Below are the minimum direct gap and effective electron mass of 10 crystals that contain aluminium. They come from LDA calculations in SIESTA. Before these calculations, all structures had been relaxed with PBEsol. The column for mean atomic mass is derived from the formula rather than calculated.

```
crystal,minimum direct gap (eV),mean atomic mass (u),electron mass (mₑ)
CaLiAlF6 (P-31c),7.6,20.89,0.6
ScAl3O6 (R3),5.2,22.19,2.4
GaAlN2 (Cm),3.1,31.18,0.3
Zn2Al3GaO8 (Cm),2.5,29.24,0.3
ScAl2N3 (I-4m2),2.4,23.49,0.5
ScAlCu2O4 (P-6m2),2.2,32.88,0.6
Sc2Al2InN5 (Immm),1.5,32.87,0.6
Al2AgAuS4 (P222_1),1.4,60.88,0.2
YSc2Al3N6 (Cm),1.1,28.65,0.3
AlGaInN3 (P3m1),1.0,42.26,0.1
```

For minimum direct gap, CaLiAlF6 stands at the top with 7.6 eV. AlGaInN3 stands at the bottom with 1.0 eV. The minimum direct gap largely runs against the mean atomic mass. Crystals with a higher mean atomic mass mostly show a smaller minimum direct gap.

Compare ScAlCu2O4 with YSc2Al3N6. The mean atomic mass of ScAlCu2O4 is higher, at 32.88 u against 28.65 u. But its minimum direct gap is larger, at 2.2 eV against 1.1 eV. The mean minimum direct gap is 1.8 eV among the 5 crystals that contain nitrogen and 3.8 eV among the remaining ones.